Elastic constant C44, formation energy and elastic constant C11 of crystals that contain scandium

The table below lists 9 crystals that contain scandium. For each crystal it gives the elastic constant C44, formation energy and elastic constant C11. All values were calculated with MACE-MPA-0 in MACE 0.3.16.

| crystal | structure | C44 (GPa) | formation energy (eV/atom) | C11 (GPa) |
|---|---|---|---|---|
| YSc2Al2N5 | R-3m | 121.13 | -1.5069 | 381 |
| ScIn2N3 | P-3m1 | 77.75 | -0.4675 | 311 |
| ScAl2GaO6 | P-3m1 | 127.87 | -2.9706 | 310 |
| Y3Sc2In3O12 | R3 | 62.68 | -2.9266 | 257 |
| ScZn4AlO7 | P6_3/mmc | 45.03 | -2.2678 | 238 |
| ScAlO3 | R-3c | 82.80 | -3.3241 | 178 |
| Sc6In2O | Fm-3m | 61.52 | -0.9564 | 114 |
| Mg2Sc6O | Fm-3m | 59.53 | -0.6692 | 86 |
| Mg2Sc6C | Fm-3m | 46.78 | -0.1933 | 75 |

The elastic constant C44 and the elastic constant C11 tend to move together. Where the elastic constant C44 is higher, the elastic constant C11 is usually higher too. A few crystals may not follow this. Not every crystal follows this trend. Compare ScAlO3 with Y3Sc2In3O12. ScAlO3 has the higher elastic constant C44 of the two, 82.80 GPa against 62.68 GPa. Yet its elastic constant C11 is lower, 178 GPa against 257 GPa. Keep one limit in mind. These calculations do not show whether all of these crystals can be made. Some are known only on paper.